## Crystals that contain tellurium: calculated volume per atom, bulk modulus and Poisson's ratio

Listed below are 7 crystals that contain tellurium, each with its volume per atom, bulk modulus and Poisson's ratio as calculated with PET-MAD-S 1.6 in UPET.

| crystal | structure | volume per atom (Å³) | bulk modulus (GPa) | Poisson's ratio |
|---|---|---|---|---|
| GeSnTeSe | R3m | 28.5 | 27.1 | 0.225 |
| Li3TlTe2Se | P4/mmm | 28.8 | 29.8 | 0.286 |
| LiCuHgPbTe4 | I-4 | 32.5 | 33.3 | 0.366 |
| GaIn3Te4 | Cmmm | 29.1 | 38.1 | 0.297 |
| CaSnTe2 | P4/mmm | 32.4 | 41.4 | 0.252 |
| ZnHg2Te3 | I-4m2 | 33.0 | 42.0 | 0.335 |
| Ga6SbPTe4 | C2/m | 23.3 | 55.0 | 0.269 |

Across the table, the bulk modulus is highest for Ga6SbPTe4 (55.0 GPa) and lowest for GeSnTeSe (27.1 GPa). Here the Poisson's ratio and the bulk modulus appear to vary independently of each other.